Below are the maximum shift of a host atom and outward shift of the neighbours of 11 arsenic vacancies. The values come from PBE calculations done in VASP 6.6.1, not from measurement.

```
crystal      crystal structure                                                defect  max. shift of a host atom (Å)  mean outward shift of neighbours (Å)
Al3Ga2SbAs4                R3m            As vacancy (site 2 of 4), cell of 29 atoms                           0.57                                -0.313
AlIn4As4P                  R3m            As vacancy (site 2 of 4), cell of 29 atoms                           0.44                                -0.295
Al7As3P4                   R3m            As vacancy (site 2 of 3), cell of 41 atoms                           0.39                                -0.286
Ga2SbAs                   P3m1            As vacancy (site 2 of 3), cell of 35 atoms                           1.06                                -0.245
Al3InAs4                 P-4m2  As vacancy (next to 2 Al and 2 In), cell of 31 atoms                           0.50                                -0.192
Al2Ga4As3P3                 Cm  As vacancy (next to 2 Al and 2 Ga), cell of 35 atoms                           0.43                                -0.189
Ga2In2AsN3                  Pm                          As vacancy, cell of 31 atoms                           0.43                                -0.135
GaIn4As3P2                 R3m            As vacancy (site 2 of 3), cell of 29 atoms                           0.85                                -0.121
Cs3As5O9                  P31m            As vacancy (site 2 of 2), cell of 33 atoms                           1.16                                -0.104
Ga2In2SbAs3                R3m  As vacancy (next to 3 Ga and 1 In), cell of 31 atoms                           0.80                                -0.104
InMo6As                   Pm-3                          As vacancy, cell of 31 atoms                           0.07                                -0.063
```

In this table, the maximum shift of a host atom and the outward shift of the neighbours show no clear relation. Of all entries, the As vacancy in Cs3As5O9 has the largest maximum shift of a host atom (1.16 Å), while the As vacancy in InMo6As has the smallest (0.07 Å).